**Minimum direct gaps across a set of crystals of space group R-3m**

The table gives calculated values of the minimum direct gaps for 13 crystals of space group R-3m. The calculations were done in ABINIT with LDA. Before these calculations, the crystal structures were relaxed with r2SCAN, which is another method. The mean atomic mass does not come from the calculations, since it is fixed by the chemical formula.

```
crystal,minimum direct gap (eV),mean atomic mass (u)
Cs4HgP2,0.854,113
Sr2TeSe,2.268,95
Mg2TeSe,1.179,64
K4HgP2,0.888,60
AlIn3N4,0.854,53
In3BN4,0.424,51
LiInS2,1.675,46
LiInO2,2.503,38
Sc3GaN4,1.475,33
MgGeO2,1.475,32
MgGeN2,2.764,31
GaAl3N4,3.751,26
NaN3,4.309,16
```

On the whole, the mean atomic mass tends to be lower where the minimum direct gap is larger. Sr2TeSe departs from this tendency: its minimum direct gap is larger than that of In3BN4 (2.268 eV against 0.424 eV), yet its mean atomic mass is higher (95 u against 51 u). A further exception is Mg2TeSe. Its minimum direct gap is larger than that of AlIn3N4 (1.179 eV compared with 0.854 eV), yet its mean atomic mass (64 u) is higher than that of AlIn3N4 (53 u). Among these crystals, the minimum direct gap is largest for NaN3 (4.309 eV) and smallest for In3BN4 (0.424 eV).